## Results for antimony-doped crystals: maximum gap near the Fermi level and substitution energy

The table lists 9 antimony-doped crystals with their maximum gap near the Fermi level and substitution energy, all calculated with PBE in ABINIT 10.8.3.

```
crystal,crystal structure,defect,max. gap near the Fermi level (eV),substitution energy (eV)
Ba2ZrSnO6,P4/mmm,"Sb-doped, cell of 40 atoms",1.3,1.30
HfSnO4,Cmmm,"Sb-doped, cell of 24 atoms",1.3,7.31
HfSiO4,I4_1/amd,"Sb-doped, cell of 36 atoms",2.7,8.28
Si3N4,P6_3/m,"Sb-doped, cell of 28 atoms",1.8,6.88
InP,zinc blende,"Sb-doped, cell of 32 atoms",0.3,0.55
LiSi2N3,Cmc2_1,"Sb-doped, cell of 36 atoms",1.9,6.56
MgHg4S5,R3m,"Sb-doped, cell of 30 atoms",0.3,1.04
LiScS2,R-3m,"Sb-doped, cell of 28 atoms",0.5,3.94
Si2GeN4,P1,"Sb-doped, cell of 28 atoms",1.9,4.00
```

The substitution energy is almost equal for Sb-doped LiScS2 (3.94 eV) and Sb-doped Si2GeN4 (4.00 eV), but the maximum gap near the Fermi level is 0.5 eV for the first and 1.9 eV for the second. Sorting by substitution energy roughly sorts by maximum gap near the Fermi level as well, in the same direction. This does not hold for Sb-doped HfSnO4 against Sb-doped Si2GeN4. With 7.31 eV its substitution energy is higher than the 4.00 eV of Sb-doped Si2GeN4, but its maximum gap near the Fermi level is smaller: 1.3 eV compared with 1.9 eV. Split by whether they contain silicon, the crystals give mean maximum gaps near the Fermi level of 2.1 eV (the 4 that do) and 0.7 eV (the rest). Defect energies are given for neutral defects, with atoms exchanged with the pure elements.